Energy above the bulk, layer spacing and band gap of sheets that contain selenium, calculated values

Using r2SCAN+D3(BJ) in VASP 6.6.1, we calculated the energy above the bulk, layer spacing and band gap of 12 sheets that contain selenium, which the table below summarizes.

| crystal | form | energy above the bulk (J/m²) | layer spacing (Å) | band gap (eV) |
|---|---|---|---|---|
| ZrSeS2 | 2 layers | 0.346 | 9.206 | 1.06 |
| Hf4Se3S5 | 2 layers | 0.342 | 6.073 | 1.18 |
| AlIn2Se3 | 2 layers | 0.251 | 8.414 | 1.98 |
| HfSnTe2Se2 | 2 layers | 0.302 | 6.660 | 0.00 |
| Ga2InTeSe2 | 2 layers | 0.260 | 8.418 | 1.41 |
| Ga2In4TeSe5 | 2 layers | 0.264 | 8.429 | 1.33 |
| Hf2TeSeS2 | 2 layers | 0.333 | 6.306 | 0.29 |
| AlSe | 3 layers | 0.240 | 5.617 | 1.69 |
| ZrHf2Se6 | 2 layers | 0.351 | 6.221 | 0.83 |
| PtSn2Se5S | 2 layers | 0.309 | 6.107 | 1.54 |
| In6TeSe2S3 | 2 layers | 0.259 | 8.475 | 1.55 |
| ScSbTe2Se | 2 layers | 0.395 | 10.042 | 0.43 |

A larger band gap is, in most cases, accompanied by a lower energy above the bulk. The trend does not hold for ZrSeS2 and HfSnTe2Se2. Although the band gap of ZrSeS2 is larger (1.06 eV compared with 0.00 eV), its energy above the bulk is higher, at 0.346 J/m² against 0.302 J/m². The band gap is largest for AlIn2Se3 (1.98 eV) and smallest for HfSnTe2Se2 (0.00 eV). The 4 crystals that contain hafnium have a mean band gap of 0.57 eV, compared with 1.37 eV for the others.